**Table of formation energy, Fermi velocity and density of states near the Fermi level for crystals of two elements**

In this exercise we work with 10 crystals of two elements, whose formation energy, Fermi velocity and density of states near the Fermi level were computed at the WC level in ABINIT 10.8.3.

| crystal | formation energy (eV/atom) | mean Fermi velocity (×10⁵ m/s) | DOS within 0.2 eV of the Fermi level (states/eV per atom) |
|---|---|---|---|
| Al2Pt (antifluorite) | -0.91 | 9.977 | 0.39 |
| Al2Ir (antifluorite) | -0.69 | 8.449 | 0.42 |
| AlW (Cmmm) | 0.01 | 6.940 | 0.45 |
| TaAl (Cmmm) | -0.23 | 5.668 | 0.36 |
| NbAl (Cmmm) | -0.30 | 5.412 | 0.45 |
| TiMo (R-3m) | 0.17 | 4.142 | 1.25 |
| TiAl (P4/mmm) | -0.42 | 3.667 | 0.91 |
| ZrS2 (fluorite) | -1.37 | 3.225 | 0.19 |
| NbP (WC type) | -1.09 | 3.149 | 0.25 |
| NbAl3 (I4/mmm) | -0.43 | 2.948 | 0.16 |

As a rule, though not without exceptions, a higher density of states near the Fermi level goes together with a higher formation energy in this table. Al2Pt runs against this trend. Its density of states near the Fermi level is higher than that of NbAl3 (0.39 states/eV per atom against 0.16 states/eV per atom), yet its formation energy is lower (-0.91 eV/atom against -0.43 eV/atom). Reading down the column, TiMo has the highest formation energy, 0.17 eV/atom, and ZrS2 the lowest, -1.37 eV/atom.